This table contains calculated density of states near the Fermi level and degree of spin polarisation near the Fermi level for 11 crystals of space group P-62m. Method: r2SCAN. Program: VASP. Structures: relaxed with PBEsol prior to the calculations reported here. Mean atomic mass: obtained from the formula, not computed.

```
crystal,DOS within 0.2 eV of the Fermi level (states/eV per atom),mean atomic mass (u),degree of spin polarisation (%)
CeCdPd,1.32,119.6,46.52
MnAuP,0.58,94.3,22.35
CoRhAs,0.60,78.9,50.22
FeRhGe,0.55,77.1,66.74
MnRhGe,0.30,76.8,39.42
Nb3Co3SiGe2,0.64,69.9,13.64
ScV3As5,0.64,63.6,29.83
CrNiAs,0.25,61.9,4.68
TiCoGe,0.61,59.8,17.76
MnCuP,0.48,49.8,10.39
MnNiP,0.61,48.2,11.32
```

Where the mean atomic mass is higher, the degree of spin polarisation near the Fermi level is mostly higher as well. Against the trend, CeCdPd, although its mean atomic mass (119.6 u) is higher than that of FeRhGe (77.1 u), has a degree of spin polarisation near the Fermi level of 46.52 %, which is lower than the 66.74 % of FeRhGe. Of all entries, FeRhGe has the highest degree of spin polarisation near the Fermi level, 66.74 %, and CrNiAs the lowest degree of spin polarisation near the Fermi level, 4.68 %. FeRhGe and MnRhGe have nearly the same mean atomic mass (77.1 u and 76.8 u), but their degree of spin polarisation near the Fermi level differs clearly: 66.74 % and 39.42 %.